## Crystals of three elements: shear modulus, bulk modulus, elastic constant C11 and Debye temperature

The table lists the shear modulus, bulk modulus, elastic constant C11 and Debye temperature of 8 crystals of three elements. All values were calculated with PET-OMAD-S in UPET.

```
crystal,structure,shear modulus (GPa),bulk modulus (GPa),C11 (GPa),elastic Debye temperature (K)
InTlS2,I4/mcm,14,30.88,49.6,167.3
Sr5Br8Cl2,P4/n,14,28.69,54.7,195.4
Hg5Se4S,R3m,14,50.96,75.1,144.1
Ga2AsP,P3m1,40,70.14,131.0,346.0
HfTiB2,R-3m,78,151.54,251.1,440.1
ZrTi6N7,R-3m,158,268.40,467.2,807.5
YAl4N5,I4/m,145,234.75,471.4,871.4
HfVN2,P-6m2,142,274.88,489.6,560.3
```

The elastic constant C11 of HfVN2 is the highest in this set, at 489.6 GPa. At the other end, InTlS2 has an elastic constant C11 of 49.6 GPa. The bulk modulus generally increases with the elastic constant C11. This holds for most, though not necessarily all, of the crystals. The trend does not hold for Sr5Br8Cl2 and InTlS2. Sr5Br8Cl2 has a higher elastic constant C11 than InTlS2 (54.7 GPa and 49.6 GPa). Its bulk modulus of 28.69 GPa is still lower than the 30.88 GPa of InTlS2. Of the crystals listed, 3 contain nitrogen. These have a mean elastic constant C11 of 476.1 GPa, compared with 112.3 GPa for the remainder.